## Point defects in crystals that contain manganese: maximum shift of a host atom and outward shift of the neighbours

The table lists maximum shift of a host atom and outward shift of the neighbours for 9 point defects in crystals that contain manganese. All values were calculated with PET-OMat-S in UPET 0.3.1.

| crystal | crystal structure | defect | max. shift of a host atom (Å) | mean outward shift of neighbours (Å) |
|---|---|---|---|---|
| MnSe | R-3m | Mn-on-Se antisite, cell of 28 atoms | 0.903 | -0.32 |
| MnGeO3 | R3c | Mn-on-Ge antisite, cell of 40 atoms | 0.322 | 0.14 |
| Y2Mn2O7 | Fd-3m | O vacancy (next to 4 Y), cell of 43 atoms | 0.141 | 0.07 |
| MnP | Pnma | Mn-on-P antisite, cell of 32 atoms | 0.136 | 0.00 |
| Mg3MnTe4 | P-4m2 | Mn vacancy, cell of 31 atoms | 0.126 | -0.07 |
| Mn2Co2N | Cmmm | Co vacancy, cell of 24 atoms | 0.083 | -0.03 |
| MnNi6O8 | Fm-3m | Mn-on-Ni antisite, cell of 30 atoms | 0.053 | 0.04 |
| MnFePd6 | Fm-3m | Pd-on-Mn antisite, cell of 32 atoms | 0.019 | 0.02 |
| V2MnFe | P4/mmm | Fe-on-Mn antisite, cell of 32 atoms | 0.013 | 0.01 |

Maximum shift of a host atom and outward shift of the neighbours do not follow each other in any clear way in this set.